**Mean nearest-neighbour distance, degree of spin polarisation near the Fermi level and net spin moment per atom for a set of crystals that contain nickel**

In this exercise we work with 10 crystals that contain nickel, whose mean nearest-neighbour distance, degree of spin polarisation near the Fermi level and net spin moment per atom were computed at the PBE level in GPAW 26.7.0.

| crystal | structure | mean nearest-neighbour distance (Å) | degree of spin polarisation (%) | net moment per atom (μB) |
|---|---|---|---|---|
| Fe3Ni2Pt | P4/mmm | 2.54 | 51.12 | 1.6 |
| MnNiO2 | I4_1/amd | 2.11 | 0.31 | 1.5 |
| Fe2CoNi2Pt5 | P4mm | 2.66 | 50.69 | 1.1 |
| CoNi2Pt | P4mm | 2.52 | 69.83 | 0.9 |
| NiPd | P3m1 | 2.56 | 73.36 | 0.5 |
| Ni2PdPt | P4mm | 2.54 | 58.33 | 0.5 |
| NiCuRh | I4mm | 2.55 | 39.50 | 0.4 |
| CoNiB | Fmmm | 2.12 | 25.97 | 0.2 |
| TiTaNi4 | F-43m | 2.52 | 15.83 | 0.1 |
| CoNiSiGe | P4mm | 2.44 | 34.90 | 0.1 |

At the top of the range stands Fe2CoNi2Pt5, with a mean nearest-neighbour distance of 2.66 Å. At the bottom stands MnNiO2, with 2.11 Å. Degree of spin polarisation near the Fermi level and mean nearest-neighbour distance tend to move together here, a higher degree of spin polarisation near the Fermi level mostly coming with a larger mean nearest-neighbour distance. Against the tendency, CoNi2Pt combines a higher degree of spin polarisation near the Fermi level than NiCuRh (69.83 % against 39.50 %) with a mean nearest-neighbour distance that is smaller (2.52 Å against 2.55 Å).